The data cover 15 crystals that contain caesium. Their band gaps were computed in Quantum ESPRESSO at the AM05 level. These calculations start from structures relaxed with PBEsol. The mean atomic mass was taken from the formula, not from the calculations.

```
crystal        structure  band gap (eV)  mean atomic mass (u)
CsRbZrF6            P3m1          7.110                 47.07
CsRbZrF6           P-3m1          7.091                 47.07
CsBe2BO3F2           R32          6.276                 27.53
CsLaMoO5          P4/nmm          3.074                 55.97
Cs3Bi2Br9          P-3m1          2.433                109.70
Cs2GaTlCl6         Fm-3m          2.148                 75.26
Cs3BiSbBr9          P3m1          2.134                103.47
Cs2CdPbBr3Cl3        R3m          2.034                 93.15
Cs2CdPbBr6         Fm-3m          1.680                106.49
Cs2SnPbCl6          P4/m          1.388                 80.44
CsRbSnI6          P4/nmm          0.000                122.05
CsZn4Bi2As        P4/mmm          0.000                110.91
CsRbSnI6           I-4m2          0.000                122.05
CsSi                Cmcm          0.000                 80.50
Cs2GaAuCl6         Fm-3m          0.000                 74.52
```

Split the table by whether the crystals contain fluorine. The 3 that do have a mean band gap of 6.826 eV. The others average 1.241 eV. In most cases, the crystal with the higher mean atomic mass has the smaller band gap. Some pairs break this pattern. Cs3Bi2Br9 and Cs2GaAuCl6 go against this tendency. Cs3Bi2Br9 has the higher mean atomic mass of the two (109.70 u against 74.52 u). Yet its band gap is larger (2.433 eV against 0.000 eV).